Listed are 7 films that contain calcium with their surface energy and mean nearest-neighbour distance, as calculated with PET-MAD-S 1.6 in UPET.

```
crystal          crystal structure    film  surface energy (J/m²)  mean nearest-neighbour distance (Å)
CaPdBN(100)                 P4/nmm   9.3 Å                  1.326                                1.833
CaSb2O6(11-20)               P-31m  10.5 Å                  1.484                                1.997
CaAl2Ge2(11-20)              P-3m1   4.2 Å                  0.941                                2.600
Ca2P(10-11)                   R-3m   7.1 Å                  0.643                                2.757
CaAg(010)                     Cmcm  17.1 Å                  0.546                                2.999
CaBi2(001)                    Cmcm   6.8 Å                  0.646                                3.232
SrCaMg4(10-10)              P6_3mc  11.0 Å                  0.635                                3.283
```

Of the crystals listed, CaSb2O6(11-20) has the highest surface energy (1.484 J/m²) and CaAg(010) the lowest surface energy (0.546 J/m²). Crystals with a higher surface energy mostly have a smaller mean nearest-neighbour distance. CaSb2O6(11-20) departs from this. Its surface energy is higher than that of CaPdBN(100) (1.484 J/m² against 1.326 J/m²), yet its mean nearest-neighbour distance is larger (1.997 Å against 1.833 Å).